**Comparing formation energy, minimum optical phonon frequency and maximum zone-centre phonon frequency without LO shift across crystals of space group Imm2**

We calculated the formation energy, minimum optical phonon frequency and maximum zone-centre phonon frequency without LO shift of 10 crystals of space group Imm2 with MACE-MPA-0. The calculations were run in MACE. The results are in the table.

| crystal | formation energy (eV/atom) | min. optical phonon at Γ (cm⁻¹) | max. phonon at Γ, no LO shift (cm⁻¹) |
|---|---|---|---|
| NaLaTi2O6 | −3.18 | −99.4 | 801.59 |
| Sr2PtS2O2 | −1.47 | −88.0 | 583.63 |
| Sr2TaS2O2 | −2.25 | −72.8 | 582.83 |
| TiCrSi2 | −0.30 | −48.0 | 336.65 |
| GeSnPb4C4 | 1.09 | 27.1 | 427.95 |
| GaIn2Sb2P | −0.14 | 44.4 | 293.40 |
| ZrSi2SnC2 | 0.10 | 58.2 | 661.43 |
| Ni3Au | 0.16 | 80.7 | 244.44 |
| Mg2SiH2O5 | −2.42 | 84.3 | 3594.63 |
| Zr3MoN2 | −1.03 | 97.2 | 470.65 |

There is a trend in the table. Crystals with a higher formation energy tend to have a lower maximum zone-centre phonon frequency without LO shift. Compare ZrSi2SnC2 with Zr3MoN2. The formation energy is higher for ZrSi2SnC2 (0.10 eV/atom) than for Zr3MoN2 (−1.03 eV/atom). But the maximum zone-centre phonon frequency without LO shift of ZrSi2SnC2 (661.43 cm⁻¹) is higher than that of Zr3MoN2 (470.65 cm⁻¹). We split the table into two groups. The 4 crystals that contain oxygen have a mean formation energy of −2.33 eV/atom. The others average −0.02 eV/atom. Any negative frequency in the table is really an imaginary one. It means that this form of the structure is not stable.